Here we compare 7 crystals of space group P3m1. We calculate their isotopically pure lattice thermal conductivity at 300 K and Young's modulus with PBEsol, using the unnamed code.

```
crystal,"lattice thermal conductivity at 300 K, single isotopes (W/(m K))",Young's modulus (GPa)
ZnCd5Te4Se2,3.7,40.8
Al2GaInSb4,11.8,65.4
AlGaSbAs,16.0,83.0
Al2Ga4Sb3As3,19.8,85.7
GaAlAs2,31.0,101.1
AlGa5As2P4,24.0,115.1
GaB2SbAs2,48.1,167.8
```

We find the highest Young's modulus for GaB2SbAs2, at 167.8 GPa, and the lowest Young's modulus for ZnCd5Te4Se2, at 40.8 GPa. Crystals with a higher isotopically pure lattice thermal conductivity at 300 K mostly have a higher Young's modulus as well. Compare GaAlAs2 and AlGa5As2P4. The isotopically pure lattice thermal conductivity at 300 K of GaAlAs2 is higher, 31.0 W/(m K) against 24.0 W/(m K), but its Young's modulus is lower: 101.1 GPa against 115.1 GPa.

We cannot tell from such calculations whether every crystal here can be made. A few of them exist only on paper.